This page collects calculated density of states near the Fermi level, density and Fermi velocity for 9 crystals of space group P4/mmm. The calculations were carried out in VASP at the rSCAN level. The mean atomic mass column is obtained from the formula alone, not from the calculations.

| crystal | DOS within 0.2 eV of the Fermi level (states/eV per atom) | density (g/cm³) | mean atomic mass (u) | mean Fermi velocity (×10⁵ m/s) |
|---|---|---|---|---|
| ZrTaC2 | 0.3 | 10.3 | 74 | 7.9 |
| AgAu | 0.3 | 14.6 | 152 | 12.9 |
| TaNbC2 | 0.3 | 11.0 | 74 | 8.9 |
| Ga2TeS | 0.3 | 5.7 | 75 | 9.3 |
| LiCoO2 | 0.4 | 5.0 | 24 | 3.9 |
| TaWC2 | 0.4 | 15.1 | 97 | 8.5 |
| FePt | 0.6 | 15.0 | 125 | 5.3 |
| NiMo | 1.0 | 10.0 | 77 | 4.1 |
| Cr3Re | 1.0 | 11.6 | 86 | 3.8 |

Crystals with a higher density tend to have a higher mean atomic mass as well. This does not hold for every pair. TaNbC2 has a higher density than NiMo (11.0 g/cm³ against 10.0 g/cm³), but a lower mean atomic mass (74 u against 77 u). NiMo is less dense than TaNbC2 even though its atoms are heavier. This is because they take up more room, with a volume per atom of 12.9 Å³ against 11.2 Å³. Since density is the mean atomic mass divided by the volume per atom, the larger volume outweighs the heavier atoms.